### Results for crystals that contain copper: net spin moment per atom, degree of spin polarisation near the Fermi level and mean nearest-neighbour distance

This table covers 9 crystals that contain copper. Their net spin moment per atom, degree of spin polarisation near the Fermi level and mean nearest-neighbour distance come from PBE calculations run in GPAW.

\begin{tabular}{lrrr}
\hline
crystal & net moment per atom (μB) & degree of spin polarisation (\%) & mean nearest-neighbour distance (Å) \\
\hline
CuClF (half-Heusler) & 0.33 & 98.5 & 2.4409 \\
MnCuTe2 (P-3m1) & 1.00 & 27.0 & 2.8061 \\
FeCu (I4\_1/amd) & 1.23 & 54.0 & 2.5423 \\
Co3Cu2 (P-3m1) & 1.02 & 80.8 & 2.3568 \\
Co5Cu3 (P-6m2) & 1.02 & 59.3 & 2.4852 \\
Fe2NiCu (P4/mmm) & 1.50 & 52.4 & 2.5230 \\
YCoCu (Imma) & 0.20 & 24.1 & 2.7020 \\
Co2Cu4PtRu (P4mm) & 0.29 & 28.2 & 2.5383 \\
CoNiCu2 (Pmm2) & 0.49 & 60.8 & 2.4888 \\
\hline
\end{tabular}

In most pairs, the crystal with the larger mean nearest-neighbour distance has the lower degree of spin polarisation near the Fermi level. The tendency fails for CuClF and Co3Cu2. Although CuClF has the larger mean nearest-neighbour distance, 2.4409 Å against 2.3568 Å, its degree of spin polarisation near the Fermi level of 98.5 % is higher than the 80.8 % of Co3Cu2.